## Results for crystals that contain oxygen: volume per atom, maximum zone-centre phonon frequency without LO shift, minimum optical phonon frequency and band gap

Calculations with PBEsol, run in VASP, provide the volume per atom, maximum zone-centre phonon frequency without LO shift, minimum optical phonon frequency and band gap of the 7 crystals that contain oxygen below.

| crystal | structure | volume per atom (Å³) | max. phonon at Γ, no LO shift (cm⁻¹) | min. optical phonon at Γ (cm⁻¹) | band gap (eV) |
|---|---|---|---|---|---|
| YPO4 | I4_1/amd | 11.857 | 1031 | 112.2 | 6.0 |
| Mg5ZnO6 | P31m | 11.855 | 554 | 152.6 | 2.9 |
| ZrSnO4 | I4_1/amd | 13.122 | 822 | 44.1 | 2.5 |
| Ca2TiSnO6 | P4mm | 12.496 | 798 | 21.2 | 2.1 |
| MgZrAl2O6 | P4/mmm | 9.503 | 876 | -236.8 | 1.9 |
| Mg2Sc6O | Fm-3m | 20.303 | 382 | 61.0 | 0.0 |
| GaCuSO | P3m1 | 14.843 | 362 | 36.8 | 0.0 |

Crystals with a larger band gap tend to have a higher maximum zone-centre phonon frequency without LO shift as well, though not in every case. One exception involves Mg5ZnO6 and MgZrAl2O6. The band gap of Mg5ZnO6 (2.9 eV) exceeds that of MgZrAl2O6 (1.9 eV), while its maximum zone-centre phonon frequency without LO shift (554 cm⁻¹) is lower than that of MgZrAl2O6 (876 cm⁻¹).

A negative value in the phonon table marks an imaginary frequency, and an imaginary frequency shows that the structure is not stable in this form.